For 9 films with (001) faces that contain oxygen, the band gap, electron affinity, mean nearest-neighbour distance and surface energy were calculated in VASP 6.6.1 with r2SCAN. The results are tabulated here.

| crystal | crystal structure | film | band gap (eV) | electron affinity (eV) | mean nearest-neighbour distance (Å) | surface energy (J/m²) |
|---|---|---|---|---|---|---|
| CsReO4(001) | I4_1/amd | 14.7 Å | 4.5 | 3.2 | 1.96 | 0.1 |
| Ag4WO4(001) | I4/mmm | 9.7 Å | 1.7 | 3.7 | 2.11 | 0.3 |
| BiVO4(001) | I4_1/a | 5.8 Å | 3.0 | 4.6 | 1.82 | 0.4 |
| MgO(001) | rock salt | 12.5 Å | 4.3 | 1.1 | 2.09 | 1.1 |
| ZrGeO4(001) | I4_1/a | 10.5 Å | 4.4 | 3.4 | 1.83 | 1.1 |
| VO2(001) | P4_2/mnm | 4.2 Å | 0.3 | 5.0 | 1.79 | 1.8 |
| YCrO3(001) | Pnma | 7.8 Å | 1.3 | 3.3 | 2.00 | 1.8 |
| ZrO2(001) | P4_2/mnm | 8.1 Å | 3.5 | 1.9 | 2.01 | 2.1 |
| GeO2(001) | rutile | 7.2 Å | 1.2 | 6.1 | 1.82 | 2.5 |

In most cases, the electron affinity is smaller where the mean nearest-neighbour distance is larger. Compare Ag4WO4(001) and CsReO4(001): mean nearest-neighbour distance 2.11 Å against 1.96 Å, electron affinity 3.7 eV against 3.2 eV. Despite the larger mean nearest-neighbour distance, Ag4WO4(001) has the larger electron affinity. For ZrGeO4(001) and GeO2(001) the mean nearest-neighbour distance agrees closely (1.83 Å, 1.82 Å), while the electron affinity differs clearly (3.4 eV, 6.1 eV).